MACE 0.3.16 calculations with MACE-MPA-0 give the Young's modulus and bulk modulus listed here for 16 crystals of three elements.

| crystal | Young's modulus (GPa) | bulk modulus (GPa) |
|---|---|---|
| Sc3HfN4 (Pm-3m) | 418.8 | 223 |
| V6PdPt (Pm-3) | 196.6 | 178 |
| W3Si4Ge2 (Fmm2) | 419.1 | 255 |
| Sc3BiO6 (R3) | 167.5 | 146 |
| Fe3CoB2 (Fmm2) | 374.9 | 233 |
| Fe2PtSi (F-43m) | 92.4 | 193 |
| Co2CuPt (Cm) | 214.5 | 192 |
| In2Cd3Pt3 (Pmm2) | 46.0 | 99 |
| GePb2C (P-4m2) | 46.8 | 55 |
| Al2PN (R-3m) | 96.2 | 115 |
| Sc5In2N7 (C2/m) | 306.1 | 179 |
| ScTaB4 (Pmmm) | 503.5 | 259 |
| Y2PN (P4/mmm) | 179.4 | 109 |
| B6PN5 (Cm) | 460.0 | 297 |
| MgCu3O4 (P-43m) | 45.0 | 121 |
| YIn4N5 (C2/m) | 214.5 | 153 |

Where the Young's modulus is higher, the bulk modulus is usually higher too. YIn4N5 does not fit this trend. Its Young's modulus is higher than that of Fe2PtSi (214.5 GPa against 92.4 GPa), yet its bulk modulus is lower (153 GPa against 193 GPa). GePb2C is also an exception. Its Young's modulus is higher than that of MgCu3O4 (46.8 GPa against 45.0 GPa), yet its bulk modulus is lower (55 GPa against 121 GPa). Mean Young's modulus: 446.1 GPa for the 3 crystals that contain boron, 187.9 GPa for the rest.